The table lists the gap between filled and empty levels and maximum atomic spin moment of 9 nitrogen vacancies, calculated with PBEsol in VASP 6.6.1.

| crystal | crystal structure | defect | gap between filled and empty levels (eV) | max. spin moment of an atom (μB) |
|---|---|---|---|---|
| Hf3Si3N8 | R3 | N vacancy (next to 1 Si), cell of 27 atoms | 0.38 | 0.23 |
| SiGe5N8 | Pm | N vacancy (site 2 of 8), cell of 27 atoms | 0.12 | 0.19 |
| Ge2N2O | Cmc2_1 | N vacancy, cell of 29 atoms | 0.16 | 0.17 |
| Al2B3N5 | C2 | N vacancy (site 1 of 3), cell of 29 atoms | 0.15 | 0.17 |
| Al2BN3 | – | N vacancy, sheet, cell of 23 atoms | 0.00 | 0.16 |
| Mg4Si3SnN8 | P-4 | N vacancy (next to 1 Si), cell of 31 atoms | 0.04 | 0.15 |
| Mg3ZnSi4N8 | P1 | N vacancy (site 2 of 8), cell of 31 atoms | 0.08 | 0.15 |
| Si2GeN4 | Cc | N vacancy (site 1 of 4), cell of 27 atoms | 0.04 | 0.13 |
| Zr3Si3N8 | R3 | N vacancy (next to 3 Si), cell of 27 atoms | 0.00 | 0.07 |

- The gap between filled and empty levels and the maximum atomic spin moment tend to rise together. Where the gap between filled and empty levels is larger, the maximum atomic spin moment is mostly larger.
- One exception is the N vacancy in Si2GeN4 against the N vacancy in Al2BN3: the N vacancy in Si2GeN4 has the larger gap between filled and empty levels (0.04 eV against 0.00 eV), yet its maximum atomic spin moment is smaller (0.13 μB against 0.16 μB).
- The maximum atomic spin moment ranges from 0.07 μB for the N vacancy in Zr3Si3N8 to 0.23 μB for the N vacancy in Hf3Si3N8.